# Computed change in volume per atom and distance to the site's neighbours for boron-doped crystals that contain nitrogen

The table collects the calculated change in volume per atom and distance to the site's neighbours of 13 boron-doped crystals that contain nitrogen, obtained with SevenNet-l3i5 as implemented in SevenNet.

| crystal | crystal structure | defect | change in volume (%) | mean distance to neighbours (Å) |
|---|---|---|---|---|
| Y2CN2O2 | P6_3/mmc | B-doped, cell of 42 atoms | 0.508 | 1.3398 |
| Ge3N4 | P31c | B-doped, cell of 28 atoms | -3.668 | 1.6224 |
| ZrSi2Ge2SnN8 | Pm | B-doped, cell of 42 atoms | -2.540 | 1.6317 |
| Si5SnN8 | Pm | B-doped, cell of 28 atoms | -2.665 | 1.6872 |
| Si3Ge3N8 | Imm2 | B-doped, cell of 28 atoms | -2.102 | 1.7504 |
| TiN | I4/mmm | B-doped, −1% biaxial strain in the (001) plane, cell of 32 atoms | 0.189 | 2.1266 |
| Nb3AlCN3 | Pmm2 | B-doped, cell of 32 atoms | 0.722 | 2.1728 |
| Ti2CN | R-3m | B-doped, cell of 28 atoms | 0.899 | 2.1845 |
| HfTiCN | R3m | B-doped, cell of 28 atoms | 0.735 | 2.2673 |
| Ta2CN | Cmc2_1 | B-doped, cell of 32 atoms | 0.657 | 2.2977 |
| Hf4CN2 | I4/mmm | B-doped, cell of 35 atoms | 1.025 | 2.3265 |
| ZrHf2CN | R3m | B-doped, cell of 35 atoms | 1.172 | 2.3492 |
| Zr2CN | Pmmm | B-doped, +3% biaxial strain in the (100) plane, cell of 32 atoms | 0.505 | 2.3763 |

A broad positive relation between distance to the site's neighbours and change in volume per atom is seen: the crystals with a larger distance to the site's neighbours mostly show a larger change in volume per atom. One deviation is seen for B-doped Zr2CN compared with B-doped Ti2CN: the distance to the site's neighbours is larger for B-doped Zr2CN (2.3763 Å) than for B-doped Ti2CN (2.1845 Å), whereas the change in volume per atom of B-doped Zr2CN (0.505 %) is smaller than that of B-doped Ti2CN (0.899 %).

The distance to the site's neighbours is largest for B-doped Zr2CN (2.3763 Å) and smallest for B-doped Y2CN2O2 (1.3398 Å). Averaged over the 3 crystals that contain germanium, the distance to the site's neighbours is 1.6682 Å. For the other crystals, the average is 2.1128 Å.